Calculation of elastic constant C13, elastic constant C11 and product of resistivity and mean free path for crystals that contain niobium

Calculated values of the elastic constant C13, elastic constant C11 and product of resistivity and mean free path are reported here for 7 crystals that contain niobium. All calculations were carried out in VASP at the PBE level.

| crystal | structure | C13 (GPa) | C11 (GPa) | resistivity × mean free path (×10⁻¹⁶ Ω m²) |
|---|---|---|---|---|
| TiNbSi2 | P4/mmm | 45 | 192.2 | 12.6 |
| NbAlC2 | R-3m | 121 | 495.6 | 16.2 |
| NbAl2Ru3 | P-3m1 | 151 | 371.6 | 15.8 |
| TiNbB2 | P4/mmm | 75 | 359.3 | 9.3 |
| NbSiC2 | P3m1 | 125 | 339.1 | 10.6 |
| TaNbSi | P3m1 | 143 | 205.8 | 13.5 |
| NbN | WC type | 132 | 568.5 | 63.2 |

Of all entries, NbN has the largest product of resistivity and mean free path, at 63.2 ×10⁻¹⁶ Ω m², while TiNbB2 has the smallest, at 9.3 ×10⁻¹⁶ Ω m². Crystals with a larger product of resistivity and mean free path tend to have a higher elastic constant C11 as well. This tendency is not followed by TiNbSi2 and TiNbB2. Although TiNbSi2 has the larger product of resistivity and mean free path (12.6 ×10⁻¹⁶ Ω m², compared with 9.3 ×10⁻¹⁶ Ω m² for TiNbB2), its elastic constant C11 of 192.2 GPa is lower than the 359.3 GPa of TiNbB2.